## Density of states near the Fermi level and change in volume per atom for a set of oxygen-doped crystals that contain carbon

Below are calculated values of the density of states near the Fermi level and change in volume per atom for 18 oxygen-doped crystals that contain carbon. The method is PBEsol, and the program is VASP.

| crystal | crystal structure | defect | DOS within 0.4 eV of the Fermi level (states/eV per atom) | change in volume (%) |
|---|---|---|---|---|
| WC | WC type | O-doped, −1.5% biaxial strain in the (0001) plane, cell of 36 atoms | 0.10 | 0.03 |
| Si5C | P2/m | O-doped, cell of 24 atoms | 0.12 | 4.47 |
| Si2GeC | Pmm2 | O-doped, cell of 32 atoms | 0.12 | 0.79 |
| HfTiC2 | P4/mmm | O-doped, cell of 32 atoms | 0.20 | −0.04 |
| Hf4CN3 | Cmmm | O-doped, cell of 32 atoms | 0.26 | 0.12 |
| Nb3CN2 | P-6m2 | O-doped, cell of 24 atoms | 0.28 | −0.43 |
| NbW2CN2 | P-6m2 | O-doped, cell of 24 atoms | 0.35 | 0.38 |
| LuNi2B2C | I4/mmm | O-doped, cell of 30 atoms | 0.36 | 1.07 |
| Zr3TaAl2C2 | P3m1 | O-doped, cell of 32 atoms | 0.36 | −1.12 |
| Hf2Ti2CN3 | P4/mmm | O-doped, cell of 32 atoms | 0.37 | 0.03 |
| Zr4Al2CN | P-3m1 | O-doped, cell of 32 atoms | 0.38 | −1.15 |
| NbMo3CN3 | P3m1 | O-doped, cell of 32 atoms | 0.38 | 0.48 |
| Hf2Nb2PC2N | I4/mmm | O-doped, cell of 32 atoms | 0.40 | 0.60 |
| TaNb5C6 | R32 | O-doped, cell of 24 atoms | 0.46 | −0.31 |
| TaVC2 | P4/mmm | O-doped, cell of 32 atoms | 0.48 | 0.24 |
| Ti4CN | I-4m2 | O-doped, cell of 30 atoms | 0.56 | −0.12 |
| Zr3CN | R3c | O-doped, cell of 30 atoms | 0.59 | −0.06 |
| Ti2MoCN2 | P-6m2 | O-doped, cell of 24 atoms | 0.59 | 0.25 |

The density of states near the Fermi level does not follow the change in volume per atom in any clear way in this table.